**Calculated electron affinity, minimum direct gap and ionisation energy for films with (11-20) faces**

Below are 14 films with (11-20) faces with their electron affinity, minimum direct gap and ionisation energy, all computed at the r2SCAN level using VASP. Prior to these calculations, each structure was relaxed using PBE.

```
crystal          crystal structure                     film  electron affinity (eV)  minimum direct gap (eV)  ionisation energy (eV)
LiCl(11-20)               wurtzite                   13.7 Å                     1.4                    6.575                    7.94
BaMgC2O6(11-20)               R-3m                    5.1 Å                     2.1                    4.623                    6.73
BeSe(11-20)                      –  11 Å, Se at the surface                     2.8                    3.598                    6.35
KYS2(11-20)                   R-3m                    4.1 Å                     2.0                    3.556                    5.59
Sr2H3I(11-20)                P-3m1                    8.5 Å                     1.0                    3.070                    4.05
Al2CO(11-20)                 P-6m2                    5.2 Å                     2.9                    2.822                    4.98
MgSiN2(11-20)                 P3m1                    6.2 Å                     2.9                    2.256                    5.17
NaLaSeO(11-20)                 R3m                    6.0 Å                     2.2                    2.253                    4.41
Sc3AlN4(11-20)                R-3m                    6.3 Å                     2.3                    1.882                    3.85
NaBiTe2(11-20)                R-3m                    9.0 Å                     3.6                    1.486                    5.09
Si2Ge(11-20)                  P3m1          7.9 Å, H-capped                     3.3                    1.482                    4.82
Si3Sn(11-20)                   R3m          8.1 Å, H-capped                     3.4                    1.388                    4.83
B2PN(11-20)                   P3m1                    8.7 Å                     3.7                    1.280                    4.85
B2SbP(11-20)                  P3m1                    3.5 Å                     4.4                    1.060                    5.34
```

Crystals with a larger electron affinity tend to have a smaller minimum direct gap. Despite an electron affinity of 2.1 eV, larger than the 1.0 eV of Sr2H3I(11-20), BaMgC2O6(11-20) has a minimum direct gap of 4.623 eV, which is larger than the 3.070 eV of Sr2H3I(11-20). The largest minimum direct gap in the table belongs to LiCl(11-20) (6.575 eV), the smallest to B2SbP(11-20) (1.060 eV).